Crystals of space group P3m1: minimum direct gaps

For 10 crystals of space group P3m1 I have computed the minimum direct gaps with G0W0@PBEsol, using VASP 6.6.1. The results are collected in the table below. Before these calculations, I relaxed the structures with a different method, PBEsol. The mean atomic mass is derived from the formula of each crystal and not from the calculations.

| crystal | mean atomic mass (u) | minimum direct gap (eV) |
|---|---|---|
| CdSiCS | 46 | 1.73 |
| CaZnO2 | 34 | 3.08 |
| ScAlGaN3 | 31 | 3.37 |
| Ca2PCl | 37 | 2.91 |
| Ca2SbCl | 59 | 2.04 |
| Ca2BiCl | 81 | 1.51 |
| AlInP2 | 51 | 2.31 |
| Ca2AsCl | 48 | 2.50 |
| GaBP2 | 36 | 1.74 |
| GaAl3N4 | 26 | 4.84 |

A larger minimum direct gap goes, in most cases, with a lower mean atomic mass. A counterexample: Ca2AsCl (minimum direct gap 2.50 eV, mean atomic mass 48 u) and GaBP2 (minimum direct gap 1.74 eV, mean atomic mass 36 u). The minimum direct gap of Ca2AsCl is larger, yet its mean atomic mass is higher.

Likewise, Ca2SbCl has a larger minimum direct gap than CdSiCS, at 2.04 eV against 1.73 eV, while its mean atomic mass of 59 u is nonetheless higher than the value of 46 u for CdSiCS. If I take only the 3 crystals that contain aluminium, the mean minimum direct gap comes to 3.51 eV. The remaining crystals give a mean of 2.22 eV. Along Ca2PCl 2.91 eV, Ca2AsCl 2.50 eV, Ca2SbCl 2.04 eV, Ca2BiCl 1.51 eV, with one element replaced by the next one down its group each time, the minimum direct gap decreases without interruption. The largest minimum direct gap in the table belongs to GaAl3N4 and the smallest to Ca2BiCl.